**Calculated volume per atom, transverse speed of sound, elastic constant C11 and Young's modulus of crystals of two elements**

The table gives the volume per atom, transverse speed of sound, elastic constant C11 and Young's modulus calculated for 11 crystals of two elements. The calculations were performed with UPET at the PET-MAD-S 1.6 level.

```json
[
  {"crystal": "LiPb", "structure": "P4/mmm", "volume per atom (Å³)": 22.3, "transverse speed of sound (km/s)": 1.1, "C11 (GPa)": 47, "Young's modulus (GPa)": 28.18},
  {"crystal": "LaMg2", "structure": "cubic Laves", "volume per atom (Å³)": 28.0, "transverse speed of sound (km/s)": 2.3, "C11 (GPa)": 61, "Young's modulus (GPa)": 48.45},
  {"crystal": "NaAu2", "structure": "cubic Laves", "volume per atom (Å³)": 20.3, "transverse speed of sound (km/s)": 1.6, "C11 (GPa)": 99, "Young's modulus (GPa)": 73.64},
  {"crystal": "TaNb7", "structure": "I4/mmm", "volume per atom (Å³)": 18.2, "transverse speed of sound (km/s)": 1.2, "C11 (GPa)": 125, "Young's modulus (GPa)": 38.62},
  {"crystal": "GaAs", "structure": "rock salt", "volume per atom (Å³)": 18.9, "transverse speed of sound (km/s)": 2.4, "C11 (GPa)": 166, "Young's modulus (GPa)": 92.79},
  {"crystal": "Hf3Ru2", "structure": "P6_3/m", "volume per atom (Å³)": 19.5, "transverse speed of sound (km/s)": 1.6, "C11 (GPa)": 176, "Young's modulus (GPa)": 87.34},
  {"crystal": "TiMo3", "structure": "P4/mmm", "volume per atom (Å³)": 15.8, "transverse speed of sound (km/s)": 2.9, "C11 (GPa)": 297, "Young's modulus (GPa)": 198.15},
  {"crystal": "ScC", "structure": "rock salt", "volume per atom (Å³)": 12.8, "transverse speed of sound (km/s)": 4.5, "C11 (GPa)": 311, "Young's modulus (GPa)": 195.40},
  {"crystal": "TaC", "structure": "zinc blende", "volume per atom (Å³)": 14.0, "transverse speed of sound (km/s)": 2.6, "C11 (GPa)": 319, "Young's modulus (GPa)": 214.49},
  {"crystal": "SbO2", "structure": "fluorite", "volume per atom (Å³)": 12.2, "transverse speed of sound (km/s)": 3.5, "C11 (GPa)": 395, "Young's modulus (GPa)": 228.41},
  {"crystal": "VN", "structure": "rock salt", "volume per atom (Å³)": 8.6, "transverse speed of sound (km/s)": 4.2, "C11 (GPa)": 547, "Young's modulus (GPa)": 288.89}
]
```

Among the crystals considered, VN has the highest elastic constant C11, at 547 GPa, while the lowest elastic constant C11, 47 GPa, is obtained for LiPb. A tendency for the Young's modulus to be higher in crystals whose elastic constant C11 is higher can be seen in the table. A deviation is observed for TaNb7 compared with LaMg2. Its elastic constant C11 is higher (125 GPa against 61 GPa), but its Young's modulus (38.62 GPa) is lower than that of LaMg2 (48.45 GPa).